Films with (10-10) faces compared by surface energy and band gap

For 15 films with (10-10) faces, the following table gives the surface energy and band gap. All values were calculated with PBE, using Quantum ESPRESSO.

| crystal | crystal structure | film | surface energy (J/m²) | band gap (eV) |
|---|---|---|---|---|
| HfN(10-10) | NiAs type | 13.6 Å | 2.0 | 0.0 |
| GaInN2(10-10) | R-3m | 3.7 Å | 1.4 | 0.0 |
| TiO(10-10) | P-62m | 16.0 Å | 1.9 | 0.0 |
| Mo2N(10-10) | P6_3/mmc | 9.9 Å | 2.6 | 0.0 |
| MnBi(10-10) | NiAs type | 11.2 Å | 0.7 | 0.0 |
| CuRhO2(10-10) | R-3m | 4.5 Å | 0.9 | 0.0 |
| La3ScIn2(10-10) | P-3m1 | 19.2 Å | 0.8 | 0.0 |
| VGaC2(10-10) | P6_3mc | 8.6 Å | 1.6 | 0.2 |
| CdSn2Te3(10-10) | P-3m1 | 3.9 Å | 0.3 | 0.3 |
| Sc2GaN3(10-10) | P-3m1 | 8.2 Å | 2.6 | 0.8 |
| ZnO(10-10) | wurtzite | 14.2 Å | 0.8 | 0.9 |
| GaP(10-10) | wurtzite | 13.4 Å | 0.6 | 1.4 |
| Zn3Se2S(10-10) | P6_3mc | 6.9 Å | 0.3 | 1.9 |
| V2Tl4O7(10-10) | P-3m1 | 5.3 Å | 0.2 | 2.6 |
| CsTlI2(10-10) | P-3m1 | 18.0 Å | 0.1 | 2.9 |

By and large, the surface energy falls as the band gap rises in this table, so that a larger band gap usually means a lower surface energy. Not every pair fits, however. For Sc2GaN3(10-10) and MnBi(10-10) the band gap is 0.8 eV and 0.0 eV, and the surface energy is 2.6 J/m² and 0.7 J/m², so the larger band gap here goes with the higher surface energy.